Calculations with HSE06 in the unnamed plane-wave code give the minimum direct gap and density of the 13 crystals that contain nitrogen listed below.

| crystal | structure | minimum direct gap (eV) | density (g/cm³) |
|---|---|---|---|
| Si3N4 | P6_3/m | 6.02 | 3.2 |
| ZnCN2 | I-42d | 5.25 | 3.3 |
| BeCN2 | I-42d | 5.18 | 3.4 |
| AsNO | I2_12_12_1 | 4.70 | 3.9 |
| Mg2ZnC3N6 | C2/m | 4.65 | 3.0 |
| ZrZnN2 | P3m1 | 3.96 | 6.3 |
| MgZn3C4N8 | R-3m | 3.91 | 3.7 |
| Sc2AlN3 | C2/c | 2.78 | 4.2 |
| Mg2SbN3 | Cmc2_1 | 2.76 | 4.4 |
| Zn2GaNO2 | Cmc2_1 | 2.60 | 5.8 |
| Ga3SbN2 | Cmc2_1 | 2.03 | 6.4 |
| YN | rock salt | 1.54 | 5.9 |
| AlGa4P4N | R3m | 0.92 | 4.0 |

Of all entries, Ga3SbN2 shows the highest density and Mg2ZnC3N6 the lowest density. There is a tendency for the density to be lower in crystals whose minimum direct gap is larger. The tendency does not hold for ZrZnN2 and AlGa4P4N. The minimum direct gap of ZrZnN2 is larger (3.96 eV against 0.92 eV), but its density is higher (6.3 g/cm³ against 4.0 g/cm³).